For 10 films that contain tin, the band gap, electron affinity and ionisation energy were calculated with r2SCAN using the unnamed plane-wave code, and the results are collected in the table below. These calculations start from structures that had already been relaxed with PBE.

| crystal | crystal structure | film | band gap (eV) | electron affinity (eV) | ionisation energy (eV) |
|---|---|---|---|---|---|
| Si2GeSn(11-20) | P3m1 | 6.1 Å, H-capped | 2.1 | 3.1 | 5.21 |
| Ge3Sn(11-20) | R3m | 4.2 Å, H-capped | 1.8 | 3.3 | 5.12 |
| Ge2Sn(11-20) | P-3m1 | 4.3 Å, H-capped | 1.8 | 3.3 | 5.11 |
| GeSn(010) | P2_1/m | 4.4 Å, H-capped | 1.7 | 3.4 | 5.08 |
| CdSnTe3(11-20) | R3m | 4.4 Å | 1.3 | 3.9 | 5.26 |
| Sn4PbTe2S3(11-20) | R3m | 8.6 Å | 1.1 | 3.6 | 4.70 |
| Cs2SnI6(111) | Fm-3m | 7.0 Å | 1.0 | 5.1 | 6.06 |
| Sn4PbTe4Se(110) | I4mm | 12.8 Å | 0.7 | 3.6 | 4.30 |
| Ge4Sn(100) | C2/m | 18.2 Å, H-capped | 0.3 | 4.2 | 4.46 |
| ZnSnN2(100) | Pca2_1 | 8.9 Å | 0.3 | 4.9 | 5.17 |

At 5.1 eV, the electron affinity of Cs2SnI6(111) is the largest in the set. At the other end, Si2GeSn(11-20) has an electron affinity of 3.1 eV. The electron affinity and the band gap broadly move in opposite directions: crystals with a larger electron affinity mostly show a smaller band gap. Cs2SnI6(111) and Ge4Sn(100) go against this tendency. Cs2SnI6(111) has the larger electron affinity (5.1 eV against 4.2 eV), yet its band gap is larger (1.0 eV against 0.3 eV). For the 5 entries that contain germanium, the mean electron affinity comes to 3.5 eV. For all other entries it is 4.2 eV.